# Effective electron mass and effective hole mass of crystals that contain oxygen: calculated values

Below are 13 crystals that contain oxygen. Their effective electron mass and effective hole mass were computed at the RPBE level with SIESTA. The crystal structures were relaxed beforehand with PBEsol.

| crystal | structure | electron mass (mₑ) | hole mass (mₑ) |
|---|---|---|---|
| LuAlO3 | P-3m1 | 0.381 | 1.01 |
| ZrSnPb2O6 | P4mm | 0.402 | 1.05 |
| AlBiO3 | R3c | 0.413 | 1.54 |
| ScAl2GaO6 | Pm | 0.423 | 3.12 |
| Li2O | antifluorite | 0.527 | 1.35 |
| SnSiO4 | C222_1 | 0.589 | 3.53 |
| LaYAl2O6 | I-42m | 0.646 | 1.12 |
| Ba2WPbO6 | I4/m | 0.674 | 0.42 |
| Ba2TiSnO6 | P4/mmm | 0.682 | 1.34 |
| Li2NbBiO6 | R3 | 0.688 | 2.29 |
| CrAuO2 | C2/m | 0.788 | 0.79 |
| Si4GeSnO12 | C2 | 0.816 | 3.62 |
| Al2GaBiO6 | Pm | 2.668 | 2.61 |

The effective electron mass ranges from 0.381 mₑ for LuAlO3 to 2.668 mₑ for Al2GaBiO6. So Al2GaBiO6 has the largest value, and LuAlO3 has the smallest. Sorting by the effective hole mass does not put the effective electron mass in any clear order. The two quantities appear unrelated here.